### Fermi velocity, density and mean nearest-neighbour distance of crystals of space group P-6m2 from calculation

For this numerical experiment the Fermi velocity, density and mean nearest-neighbour distance of 13 crystals of space group P-6m2 were calculated with LDA, using VASP 6.6.1, and the results are collected in the following table. The column giving the mean atomic mass is determined by the formula of each crystal rather than by the calculations.

| crystal | mean Fermi velocity (×10⁵ m/s) | density (g/cm³) | mean atomic mass (u) | mean nearest-neighbour distance (Å) |
|---|---|---|---|---|
| MnBN2 | 0.824 | 3.212 | 23.44 | 1.61 |
| VMoN2 | 3.856 | 8.109 | 43.73 | 2.07 |
| NbVN2 | 3.323 | 7.593 | 42.97 | 2.10 |
| TiTaN2 | 3.935 | 10.941 | 64.21 | 2.13 |
| ZrNbN2 | 4.407 | 8.093 | 53.04 | 2.20 |
| Ti2SiC | 4.104 | 4.465 | 33.96 | 2.26 |
| Cu3Sn | 7.803 | 8.802 | 77.34 | 2.50 |
| Ti2SiGe | 3.000 | 4.937 | 49.11 | 2.55 |
| Au2PdSn | 6.956 | 13.003 | 154.77 | 2.70 |
| Ag3Bi | 8.825 | 11.195 | 133.15 | 2.85 |
| Ag3Sn | 12.336 | 10.124 | 110.58 | 2.85 |
| Au3Sn | 11.345 | 15.993 | 177.41 | 2.88 |
| SnPbSb2 | 6.779 | 6.782 | 142.36 | 2.97 |

Of all the crystals listed, Ag3Sn shows the highest Fermi velocity (12.336 ×10⁵ m/s) and MnBN2 the lowest (0.824 ×10⁵ m/s). On the whole, the Fermi velocity is higher where the mean atomic mass is higher, even if not every pair of crystals follows this pattern. An exception to the trend appears when Ti2SiGe is compared with Ti2SiC. The mean atomic mass of Ti2SiGe, 49.11 u, is higher than that of Ti2SiC, 33.96 u, and still its Fermi velocity is lower, 3.000 ×10⁵ m/s against 4.104 ×10⁵ m/s. If only the 5 crystals that contain tin are considered, the average Fermi velocity is 9.044 ×10⁵ m/s, whereas the other crystals give an average of 4.034 ×10⁵ m/s. When one element is exchanged for the next one down its group, as in Cu3Sn 7.803 ×10⁵ m/s, Ag3Sn 12.336 ×10⁵ m/s, Au3Sn 11.345 ×10⁵ m/s, the Fermi velocity neither rises nor falls consistently.